Computed minimum optical phonon frequency and shear modulus for crystals of three elements

For 8 crystals of three elements I computed the minimum optical phonon frequency and shear modulus with PET-OMAD-S. The calculations were carried out in UPET, and the table summarizes the results.

| crystal | structure | min. optical phonon at Γ (cm⁻¹) | shear modulus (GPa) |
|---|---|---|---|
| W2Si3Ge | Cmmm | 108.86 | 161 |
| MgCuS2 | C2/m | 107.85 | 28 |
| Ga2In3P5 | I-4m2 | 53.56 | 34 |
| Ni3Pb2Se2 | R-3m | 45.53 | 24 |
| La2CdGe | Amm2 | 44.04 | 17 |
| Mg7Te6Se | R-3m | 34.44 | 31 |
| GeSn2S3 | P-3m1 | −45.68 | 29 |
| Zr4Si3Ge | P2/m | −108.39 | 53 |

The calculated shear modulus is lowest for La2CdGe, with 17 GPa, and highest for W2Si3Ge, with 161 GPa. Knowing the shear modulus of a crystal here gives no clear indication of its minimum optical phonon frequency.

Negative values in the table of phonon frequencies stand for imaginary frequencies. Where they appear, the structure is not stable in the form considered here.